Computed effective hole mass, density, volume per atom and minimum direct gap for a set of crystals that contain tin

We calculated the effective hole mass, density, volume per atom and minimum direct gap of 10 crystals that contain tin with r2SCAN in the unnamed code. The results are collected in the table below.

| crystal | structure | hole mass (mₑ) | density (g/cm³) | volume per atom (Å³) | minimum direct gap (eV) |
|---|---|---|---|---|---|
| LaAlSnPbO6 | F-43m | 1.16 | 8.04 | 12.1 | 3.947 |
| Ba3ZrSn2O9 | P4/mmm | 1.82 | 6.82 | 14.4 | 2.562 |
| La2Sn2O7 | Fd-3m | 1.04 | 6.75 | 14.0 | 3.521 |
| Zr2HfSnSe2O6 | Fmm2 | 0.76 | 6.45 | 15.7 | 2.124 |
| Ti2Sn3O10 | P4_2/mnm | 1.57 | 5.93 | 11.4 | 2.265 |
| ZnSnPbSe4 | I-4 | 1.32 | 5.33 | 31.5 | 1.447 |
| GaAuSnS4 | I-4 | 0.43 | 5.14 | 23.7 | 1.266 |
| HfSnO4 | Pmma | 4.02 | 4.92 | 20.3 | 3.685 |
| MgZnSnO3 | P3m1 | 4.01 | 4.78 | 14.8 | 1.370 |
| Si5Ge6Sn | C2 | 0.14 | 4.30 | 22.4 | 0.784 |

In general, the minimum direct gap is larger where the density is higher, although there are exceptions. The tendency does not hold for Zr2HfSnSe2O6 and HfSnO4. For Zr2HfSnSe2O6, the density is 6.45 g/cm³ and the minimum direct gap is 2.124 eV. For HfSnO4, they are 4.92 g/cm³ and 3.685 eV. So Zr2HfSnSe2O6 has the higher density but the smaller minimum direct gap.